This section looks at 12 crystals that contain indium. For each of them, the effective electron mass and density were calculated with PBE, using the unnamed plane-wave code.

```json
[
  {"crystal": "YSc2InN4 (R3m)", "electron mass (mₑ)": 0.420, "density (g/cm³)": 5.7},
  {"crystal": "Al2GaInN4 (Cm)", "electron mass (mₑ)": 0.194, "density (g/cm³)": 5.0},
  {"crystal": "Al4In4SbAs3P4 (R3m)", "electron mass (mₑ)": 0.074, "density (g/cm³)": 4.2},
  {"crystal": "In2Ge2O7 (Fd-3m)", "electron mass (mₑ)": 0.168, "density (g/cm³)": 6.7},
  {"crystal": "Zn2AlGaIn2O8 (R3m)", "electron mass (mₑ)": 0.220, "density (g/cm³)": 5.9},
  {"crystal": "In4Br3Cl (Cm)", "electron mass (mₑ)": 0.271, "density (g/cm³)": 4.5},
  {"crystal": "Ga3InCd2O8 (R-3m)", "electron mass (mₑ)": 0.173, "density (g/cm³)": 6.4},
  {"crystal": "AlGaInN3 (Cm)", "electron mass (mₑ)": 0.133, "density (g/cm³)": 5.5},
  {"crystal": "YInN2 (I4/mmm)", "electron mass (mₑ)": 0.134, "density (g/cm³)": 6.9},
  {"crystal": "YAl2InN4 (Cmmm)", "electron mass (mₑ)": 0.146, "density (g/cm³)": 5.6},
  {"crystal": "Zn2Al3InO8 (Cm)", "electron mass (mₑ)": 0.284, "density (g/cm³)": 5.0},
  {"crystal": "InBiTeS2 (Imm2)", "electron mass (mₑ)": 0.915, "density (g/cm³)": 4.4}
]
```

For this set of crystals, the density does not follow the effective electron mass in any obvious way. If the table is split, the 3 crystals that contain yttrium give a mean density of 6.1 g/cm³, and the remaining crystals give 5.3 g/cm³. YInN2 has the highest density in the table (6.9 g/cm³), while the lowest density belongs to Al4In4SbAs3P4 (4.2 g/cm³). Although the effective electron mass of AlGaInN3 (0.133 mₑ) is almost equal to that of YInN2 (0.134 mₑ), the density differs clearly: 5.5 g/cm³ against 6.9 g/cm³.